The table below lists 15 crystals that contain manganese with their density of states near the Fermi level and net spin moment per atom, all calculated with LDA in VASP. For the structures, we relied on a prior relaxation with PBEsol.

```
crystal      structure  DOS within 0.2 eV of the Fermi level (states/eV per atom)  net moment per atom (μB)
MnWB8             P2/m                                                       0.20                      0.05
ThMnSe3           Cmcm                                                       0.31                      0.93
MnO2            rutile                                                       0.38                      0.00
Mn2Ni3Cu3         P4mm                                                       0.38                      1.11
CaMn2CdBi4        Pmm2                                                       0.62                      0.02
MnPd         CsCl type                                                       0.67                      2.14
MnCrP2            Pnnm                                                       0.69                      0.09
Mn2NiS4           C2/m                                                       0.77                      0.20
MnAlFeAs          P2_1                                                       0.83                      0.72
MnCrSi2         Pmn2_1                                                       0.84                      0.24
Mn6In2CN        P4/mmm                                                       0.87                      0.70
CaZrMn2Co2        Imm2                                                       1.16                      0.63
MnFe3             Cmmm                                                       1.21                      1.72
Mn2Fe3Co3         Pmm2                                                       1.32                      0.14
MnCo3Pd2Pt2       Pmmm                                                       1.67                      0.90
```

The density of states near the Fermi level and the net spin moment per atom appear unrelated in this table, at least in any clear way. Looking at the density of states near the Fermi level, MnCo3Pd2Pt2 comes out on top with 1.67 states/eV per atom, and MnWB8 comes last with 0.20 states/eV per atom.